**Calculated mean nearest-neighbour distance and surface energy for films that contain arsenic**

All values in the table are calculated results: the mean nearest-neighbour distance and surface energy of 15 films that contain arsenic, obtained with SevenNet-0 in SevenNet.

```
crystal             crystal structure    film  mean nearest-neighbour distance (Å)  surface energy (J/m²)
MnGaFeAs(001)                    P2_1   4.7 Å                                 2.42                    0.8
CrAs(010)                        Pnma   5.4 Å                                 2.42                    1.2
Mg2CuAgAs2(001)                 P-4m2  19.9 Å                                 2.73                    0.3
LiRh2As(110)                  Heusler   6.2 Å                                 2.52                    1.1
AlInAsP(11-20)                    R3m   4.1 Å                                 2.41                    0.5
Ga4Sb3As(010)                      Cm   8.5 Å                                 2.56                    0.4
SnAs(001)                   rock salt   8.6 Å                                 2.80                    0.2
Ga3SbAs2(010)                    Imm2   6.2 Å                                 2.51                    0.6
Al6SbAs2P3(100)                    C2  18.0 Å                                 2.40                    0.7
Al2Ga2InAs2P3(010)                 Cm   4.0 Å                                 2.37                    0.5
InAs(110)                 zinc blende  13.1 Å                                 2.67                    0.4
AlGa2As3(010)                    Imm2  12.1 Å                                 2.47                    0.5
GaIn4As4P(010)                   Imm2   4.2 Å                                 2.57                    0.4
Ba2AuPtAs2(11-20)               P-6m2   8.9 Å                                 2.77                    0.5
AlIn2SbAs2(010)                  Imm2   4.3 Å                                 2.59                    0.4
```

Of all the crystals in the table, SnAs(001) has the largest mean nearest-neighbour distance (2.80 Å) and Al2Ga2InAs2P3(010) the smallest (2.37 Å). Most of the time, the crystals whose mean nearest-neighbour distance is larger are the ones whose surface energy is lower. One case that goes against this is LiRh2As(110) compared with Al2Ga2InAs2P3(010). With a mean nearest-neighbour distance of 2.52 Å against 2.37 Å, LiRh2As(110) has the larger mean nearest-neighbour distance, but its surface energy of 1.1 J/m² is higher than the 0.5 J/m² of Al2Ga2InAs2P3(010). If we only looked at the mean nearest-neighbour distance, CrAs(010) and AlInAsP(11-20) would seem alike (2.42 Å and 2.41 Å), but the surface energy separates them clearly (1.2 J/m² against 0.5 J/m²).